**On the band gap and effective hole mass of sheets that contain iodine**

The band gap and effective hole mass of 6 sheets that contain iodine were calculated with WC by means of FLEUR. The values are reported in the table below. The crystal structures had been relaxed beforehand with PBE.

| crystal | band gap (eV) | hole mass (mₑ) |
|---|---|---|
| InI | 2.08 | 0.3 |
| NiI2 | 0.31 | 0.5 |
| MnI2 | 1.14 | 0.5 |
| CdI2 | 2.42 | 0.8 |
| GeI2 | 2.04 | 0.9 |
| SnI2 | 1.97 | 1.0 |

The band gap and the effective hole mass do not appear to be related in any clear way for the crystals listed here. Among the crystals listed, SnI2 has the largest effective hole mass, at 1.0 mₑ, whereas the smallest effective hole mass, 0.3 mₑ, belongs to InI. The comparison of InI with GeI2 is instructive. With a band gap of 2.08 eV and 2.04 eV, respectively, the two are almost alike in this respect, but their effective hole masses of 0.3 mₑ and 0.9 mₑ are clearly distinct.